**Comparing films with (11-20) faces by band gap and maximum atomic spin moment**

The table below lists the band gap and maximum atomic spin moment of 7 films with (11-20) faces, all calculated with r2SCAN in VASP 6.6.1.

\begin{tabular}{lrrrr}
\hline
crystal & crystal structure & film & band gap (eV) & max. spin moment of an atom (μB) \\
\hline
GdInN2(11-20) & R-3m & 3.5 Å & 0.493 & 6.77 \\
NaCrS2(11-20) & R-3m & 8.8 Å & 0.450 & 3.11 \\
NiAg(11-20) & WC type & 8.1 Å & 0.000 & 0.75 \\
NaCrSe2(11-20) & R-3m & 5.5 Å & 0.000 & 3.44 \\
MnZnS2(11-20) & P3m1 & 3.8 Å & 1.912 & 4.40 \\
KCrS2(11-20) & R-3m & 5.4 Å & 0.340 & 3.19 \\
MnZn4Se5(11-20) & R3m & 6.1 Å & 1.491 & 4.44 \\
\hline
\end{tabular}

A larger maximum atomic spin moment tends to go with a larger band gap in this table. The trend is not without exceptions. The maximum atomic spin moment of GdInN2(11-20) is larger than that of MnZnS2(11-20), 6.77 μB compared with 4.40 μB, but the band gap of GdInN2(11-20) is smaller: 0.493 eV against 1.912 eV.